**Calculated change in volume per atom and distance to the site's neighbours of point defects in crystals that contain gallium**

Calculated values of change in volume per atom and distance to the site's neighbours for 20 point defects in crystals that contain gallium are collected in the table. All calculations used PBE and were run in VASP 6.6.1.

\begin{tabular}{lrrrr}
\hline
crystal & crystal structure & defect & change in volume (\%) & mean distance to neighbours (Å) \\
\hline
MgGaInO4 & R3m & Li-doped, cell of 28 atoms & -0.016 & 2.04 \\
Al2GaP3 & Cm & In-doped, cell of 24 atoms & 1.977 & 2.53 \\
GaInBAs3 & P3m1 & Sn-doped, cell of 24 atoms & 0.975 & 2.49 \\
GaIn2As3 & I-4m2 & 10\% Sn & 0.968 & 2.68 \\
GaAlAs2 & P3m1 & Sn-doped, cell of 36 atoms & 1.595 & 2.64 \\
Al2GaIn3Sb6 & P-4m2 & Ge-doped, cell of 24 atoms & -0.594 & 2.76 \\
AlGaIn2Sb4 & P3m1 & Hg-doped, cell of 32 atoms & -0.439 & 2.80 \\
Ga2AsP & Cm & 25\% S & 2.512 & 2.49 \\
GaInSb2 & P3m1 & 5.56\% Sn & 0.006 & 2.77 \\
AlGaInAs3 & P3m1 & Pb-doped, cell of 24 atoms & 2.087 & 2.76 \\
GaInO3 & P6\_3/mmc & Ge-doped, cell of 30 atoms & 1.095 & 1.90 \\
AlGa5N6 & P31m & 5.56\% C & 0.746 & 1.97 \\
Al5GaN6 & Cm & 8.33\% O & 1.642 & 1.98 \\
Ga2In2SbAs3 & R3m & 25\% Sn & 4.481 & 2.77 \\
Ga7Sb3As3P & P1 & Si-doped, cell of 28 atoms & 0.932 & 2.51 \\
Ga4P3N & P-43m & Si-doped, cell of 32 atoms & 3.736 & 2.42 \\
GaN & zinc blende & Si-doped, cell of 32 atoms & -0.128 & 1.80 \\
AlGa2Sb3 & Cm & Ge-doped, cell of 24 atoms & 1.199 & 2.75 \\
Al2GaInP4 & Pm & 25\% Ge & 3.411 & 2.52 \\
AlGaIn3Sb5 & Cm & Pb-doped, cell of 30 atoms & 1.252 & 2.98 \\
\hline
\end{tabular}

Ranked by change in volume per atom, the crystals show no orderly sequence in distance to the site's neighbours. The 5 crystals that contain phosphorus have a mean change in volume per atom of 2.514 %, the others one of 0.991 %.